The table lists density and volume per atom for 10 crystals of three elements, calculated with PBEsol in VASP. Only the mean atomic mass is not computed here. It is derived from the formula.

```
crystal  structure  density (g/cm³)  mean atomic mass (u)  volume per atom (Å³)
K2MgF4      I4/mmm              2.9                 25.50                 14.71
Li2BrCl       Imma              3.0                 32.31                 18.04
V2WO8         Cmm2              4.9                 37.61                 12.74
Ga3NO3      P6_3/m              4.9                 38.74                 13.06
ZrTiSi2       Pmm2              5.1                 48.82                 15.85
SnSO          Imma              5.0                 55.59                 18.46
GaBAs2       F-43m              5.3                 57.59                 18.06
TaNb5N6       C2/m              9.6                 60.79                 10.52
Sr2SbCl     P4/mmm              4.1                 83.11                 33.55
Hf5C4N        R-3m             13.1                 95.45                 12.06
```

As a rule, though not without exceptions, a crystal with a higher mean atomic mass also has a higher density. Not every pair follows this. For Sr2SbCl the mean atomic mass is 83.11 u, for ZrTiSi2 it is 48.82 u, yet the density of Sr2SbCl, at 4.1 g/cm³, is lower than the 5.1 g/cm³ of ZrTiSi2. The lower density of Sr2SbCl comes entirely from the room its atoms take up (33.55 Å³ each, against 15.85 Å³ for ZrTiSi2). Its atoms are heavier, which works the other way but not by enough. Averaged over the 3 crystals that contain nitrogen, the density is 9.2 g/cm³, against 4.3 g/cm³ for the remaining ones. Of all entries, Hf5C4N has the highest density at 13.1 g/cm³, while K2MgF4 has the lowest at 2.9 g/cm³.